## Table of crystals with the bcc structure with mean nearest-neighbour distance and density

I computed mean nearest-neighbour distance and density for 9 crystals with the bcc structure with rSCAN, using GPAW 26.7.0. The results are in the table.

```
crystal  mean nearest-neighbour distance (Å)  density (g/cm³)
Ru                                      2.63           12.052
Ti                                      2.81            4.658
Ag                                      2.83           10.289
Ta                                      2.86           16.622
Li                                      3.02            0.542
In                                      3.25            7.192
Sn                                      3.27            7.349
Sb                                      3.27            7.522
Pb                                      3.43           11.046
```

The density and the mean nearest-neighbour distance show no clear connection here. Pb has the largest mean nearest-neighbour distance in the table, 3.43 Å. Ru has the smallest, 2.63 Å.